# Data for crystals that contain gallium: calculated density and volume per atom

Listed here are 14 crystals that contain gallium with their density and volume per atom. These are calculated values, obtained with SCAN+rVV10 in VASP 6.6.1, not measurements. The mean atomic mass is given from the formula of each crystal. No calculation of the structure enters it.

```
crystal      structure  density (g/cm³)  mean atomic mass (u)  volume per atom (Å³)
Ga2Te5            I4/m             5.89                111.06                  31.3
GaCuS2           I-42d             4.47                 49.35                  18.3
YGaO3             R-3c             6.30                 41.33                  10.9
GaSe               R3m             5.06                 74.35                  24.4
GaCuTeS             Cc             5.48                 73.23                  22.2
GaAgO2           I-42d             6.50                 52.40                  13.4
Al2GaSb3          Imm2             4.67                 81.49                  29.0
GaPd5P          P4/mmm            10.35                 90.40                  14.5
LaYGa2O6           R32             6.78                 46.33                  11.3
Ga4InSb4P          I-4             5.50                 91.17                  27.5
Li4AlGaRh2       P-4m2             5.32                 41.29                  12.9
GaInSbAs          P3m1             5.58                 95.31                  28.4
Li8Al3GaRh4      P-43m             4.98                 38.61                  12.9
AlGa2InO6           Cm             5.77                 37.72                  10.9
```

The mean atomic mass hardly differs between GaPd5P and Ga4InSb4P, at 90.40 u and 91.17 u. Their volumes per atom, 14.5 Å³ and 27.5 Å³, differ clearly. The mean atomic mass and the volume per atom tend to go together here. Where the mean atomic mass is higher, the volume per atom is mostly larger as well. YGaO3 and Li8Al3GaRh4 show an exception. The mean atomic mass is higher for YGaO3 (41.33 u, against 38.61 u for Li8Al3GaRh4), yet the volume per atom of YGaO3 is smaller: 10.9 Å³ against 12.9 Å³. GaPd5P and GaSe likewise go against the tendency. Of the two, GaPd5P has the higher mean atomic mass (90.40 u, compared with 74.35 u for GaSe), and still its volume per atom of 14.5 Å³ is smaller than the 24.4 Å³ of GaSe. Averaged over the 3 crystals that contain antimony, the volume per atom is 28.3 Å³, compared with 16.6 Å³ for the rest. The calculations say nothing about whether each of these crystals can actually be made, and some of them exist only on paper.